### Calculated elastic constant C11 and volume per atom of crystals of space group P4/mmm

For 12 crystals of space group P4/mmm, the elastic constant C11 and volume per atom come from calculations with PW91 in SIESTA. The table collects them.

```
crystal    C11 (GPa)  volume per atom (Å³)
TaNbC2           605                 11.29
LiLaAg2           84                 23.13
Ba2SnPbO6        236                 15.88
Al2NiRh          250                 12.89
Cd2SeS           110                 22.39
TaVC2            603                 10.33
Sc2PCl3          135                 22.93
LuAlIn2          103                 22.50
ScInN2           350                 12.44
ScH2F            122                 15.28
Ta2Cu            249                 18.02
InH2F            112                 15.82
```

The largest volume per atom belongs to LiLaAg2, at 23.13 Å³. The smallest belongs to TaVC2, at 10.33 Å³. As a tendency, the elastic constant C11 is lower in crystals whose volume per atom is larger. An exception to the trend: Ta2Cu has a larger volume per atom than ScH2F (18.02 Å³ against 15.28 Å³), but a higher elastic constant C11 (249 GPa against 122 GPa). The volumes here come from PW91, which usually overestimates them slightly. The densities are therefore slightly too low.